### Table of computed band gaps for crystals that contain tin

Listed below are 20 crystals that contain tin together with their band gaps. These quantities were computed with HSE06@PBE, and the calculations were run in GPAW. The atomic positions and cell shapes were taken from earlier relaxations carried out with rev-vdW-DF2. The mean atomic mass given in the table is not a result of the calculations. It follows directly from the chemical formula.

```
crystal            band gap (eV)  mean atomic mass (u)
SnPbTeS (R3m)                0.4                   121
SnPbTeSe (R3m)               0.4                   133
Ge3SnSe2S2 (Imm2)            0.6                    70
SnPb3S4 (P4mm)               0.8                   109
CdSnSeS (R3m)                0.8                    86
Sn2PF (Pmn2_1)               0.8                    72
GeSn3O4 (I4mm)               0.9                    62
Ge5Sn3TeSe7 (Pm)             1.0                    87
SnS (Pnma)                   1.2                    75
GeSnPI (Pmn2_1)              1.3                    87
CdSnO2 (Aem2)                1.5                    66
NbSn2SbO6 (Pmm2)             1.8                    55
Sn2O3 (Cmcm)                 2.5                    57
GeSnO2 (Pma2)                2.6                    56
GeSnO2 (Pnma)                2.8                    56
MgSnO2 (P4/nmm)              2.8                    44
HfSnO3 (R-3)                 3.1                    69
CdSnF4 (R-3m)                3.3                    51
SnF2 (P2_12_12_1)            4.3                    52
SnSO4 (Pnma)                 5.1                    36
```

As a rule, though with some deviations, the crystals whose mean atomic mass is higher are those whose band gap is smaller. A counterexample is provided by HfSnO3 and NbSn2SbO6. With a mean atomic mass of 69 u, HfSnO3 exceeds the 55 u of NbSn2SbO6 in this respect, yet its band gap is larger: 3.1 eV, as opposed to 1.8 eV for NbSn2SbO6. In the comparison of Ge5Sn3TeSe7 with Ge3SnSe2S2, the expected relation is again not observed: Ge5Sn3TeSe7 shows the higher mean atomic mass (87 u versus 70 u), and yet its band gap of 1.0 eV is larger than the value of 0.6 eV for Ge3SnSe2S2.